For 13 hydrogen interstitials, gap between filled and empty levels and maximum atomic spin moment were calculated with HSE06@PBE using GPAW. The results are tabulated below. The calculations use structures relaxed with PBE.

```
crystal    crystal structure                                                                     defect  gap between filled and empty levels (eV)  max. spin moment of an atom (μB)
Al2O3                   R-3c                                           H interstitial, cell of 41 atoms                                     3.518                             0.238
NaHO                  P2_1/m                                           H interstitial, cell of 25 atoms                                     2.504                             0.197
TaNbO5                    Pm                                           H interstitial, cell of 29 atoms                                     3.389                             0.262
CaS                   I4/mmm  H interstitial, −1.5% biaxial strain in the (001) plane, cell of 33 atoms                                     1.423                             0.145
BN                  wurtzite                                           H interstitial, cell of 37 atoms                                     2.572                             0.153
Li2BrCl               P4/mmm                                           H interstitial, cell of 33 atoms                                     3.329                             0.218
Y2O3                    R-3c                                           H interstitial, cell of 31 atoms                                     2.607                             0.169
BaLiGaF6                P312                                           H interstitial, cell of 28 atoms                                     5.026                             0.262
MgZnAl4O8              F-43m                                           H interstitial, cell of 29 atoms                                     2.387                             0.212
AlN                 wurtzite                                           H interstitial, cell of 37 atoms                                     2.054                             0.186
Mg4Te3S                 P3m1                                           H interstitial, cell of 33 atoms                                     1.223                             0.163
MgZnF4                  Cmmm    H interstitial, −2% biaxial strain in the (001) plane, cell of 25 atoms                                     3.275                             0.240
Si2CO6                    C2                                           H interstitial, cell of 37 atoms                                     3.658                             0.275
```

Crystals with a larger maximum atomic spin moment mostly have a larger gap between filled and empty levels. The trend does not hold for the H interstitial in MgZnAl4O8 and the H interstitial in Y2O3. With 0.212 μB against 0.169 μB, the maximum atomic spin moment of the H interstitial in MgZnAl4O8 is larger, while its gap between filled and empty levels, 2.387 eV against 2.607 eV, is smaller. The maximum atomic spin moment is largest for the H interstitial in Si2CO6, at 0.275 μB, and smallest for the H interstitial in CaS, at 0.145 μB.